Using Quantum ESPRESSO 7.5 and PW91, we determined the band gaps of 20 crystals that contain oxygen. The table summarizes these results. Prior to these calculations, the structures were relaxed with PBEsol. The mean atomic mass in the table was obtained directly from the formula and not from the calculations.

```
crystal    structure  band gap (eV)  mean atomic mass (u)
La2CuO4       I4/mmm          0.000                  57.9
WMoO5           I4mm          0.000                  51.4
HfTiO4         P-4m2          2.425                  48.4
ZrSi2SnO8       Immm          2.481                  32.8
ScAlIn2O6         R3          2.647                  39.8
AlBiO3           R3c          2.901                  56.8
MgGeO3           R32          3.071                  29.0
SiGeO4          Cmmm          3.089                  27.5
HfSnO4          Pnc2          3.104                  60.2
HfSnO4        I4_1/a          3.104                  60.2
HfTiO4          Pnc2          3.222                  48.4
YScO3       P6_3/mmc          3.279                  36.4
LiNbO3           R3c          3.520                  29.6
Li2TaNbO6         R3          3.547                  38.4
La2Zr2O7       Fd-3m          3.959                  52.0
AlGaO3           R3c          3.964                  28.9
ZrO2        P4_2/nmc          4.060                  41.1
YSc3O6            R3          4.325                  32.0
ZrHfO4        I4_1/a          4.329                  55.6
LuYO3          P-3m1          4.336                  62.4
```

- The crystals WMoO5 and La2Zr2O7 had nearly the same mean atomic mass (51.4 u and 52.0 u) but clearly different values of band gap (0.000 eV and 3.959 eV).
- No clear relation between the mean atomic mass and the band gap was found in this table.
- Averaged over the 3 crystals that contain yttrium, the band gap was 3.980 eV. The remaining crystals averaged 2.907 eV.